**Point defects in crystals that contain oxygen: defect formation energy, outward shift of the neighbours and maximum shift of a host atom**

The table below covers 16 point defects in crystals that contain oxygen. The defect formation energy, outward shift of the neighbours and maximum shift of a host atom in it were calculated with rev-vdW-DF2, using VASP.

| crystal | crystal structure | defect | defect formation energy (eV) | mean outward shift of neighbours (Å) | max. shift of a host atom (Å) |
|---|---|---|---|---|---|
| SnPbO2 | P4mm | Sn vacancy, cell of 31 atoms | 3.4 | 0.2 | 0.24 |
| MgPb3O4 | P4mm | Pb vacancy (site 1 of 3), cell of 31 atoms | 4.1 | 0.2 | 0.19 |
| GeSnO2 | P4/nmm | Sn vacancy, cell of 31 atoms | 3.2 | 0.2 | 0.18 |
| NiSnCl2O2 | Pmm2 | Ni vacancy, cell of 23 atoms | 1.6 | 0.2 | 0.42 |
| AlHO2 | Cmc2_1 | Al vacancy, cell of 31 atoms | 12.7 | 0.2 | 0.19 |
| WMoO4 | P-6m2 | Mo vacancy, +2% biaxial strain in the (0001) plane, cell of 23 atoms | 6.0 | 0.1 | 0.16 |
| MgO | rock salt | Mg vacancy, cell of 31 atoms | 2.7 | 0.1 | 0.10 |
| AgNO2 | Imm2 | Ag vacancy, cell of 31 atoms | 0.8 | 0.1 | 0.32 |
| CrBrO | Pmmn | Br vacancy, cell of 23 atoms | 2.5 | 0.0 | 0.13 |
| MgSnO2 | Pm | O vacancy (site 5 of 6), cell of 23 atoms | 5.3 | 0.0 | 0.48 |
| WMoO6 | Pm | Mo-on-W antisite, cell of 32 atoms | 0.6 | 0.0 | 0.03 |
| SnO | P4/nmm | O vacancy, cell of 31 atoms | 4.1 | 0.0 | 0.05 |
| PbO | P4/nmm | O vacancy, cell of 31 atoms | 3.7 | -0.1 | 0.06 |
| CoSO | P3m1 | S-on-Co antisite, cell of 27 atoms | 0.9 | -0.1 | 0.31 |
| ZnCdH4O4 | P2/m | O vacancy (1-fold site), cell of 29 atoms | 3.4 | -0.9 | 1.05 |
| As3H5O10 | P-1 | O vacancy (site 2 of 5), cell of 35 atoms | 2.8 | -0.9 | 0.96 |

Knowing the outward shift of the neighbours of a crystal in this table doesn't really tell you much about its defect formation energy. Among these crystals, the Al vacancy in AlHO2 has the highest defect formation energy, 12.7 eV, while the Mo-on-W antisite in WMoO6 has the lowest, 0.6 eV. Take the 3 crystals that contain hydrogen. Their mean defect formation energy is 6.3 eV. For the remaining crystals it's 3.0 eV.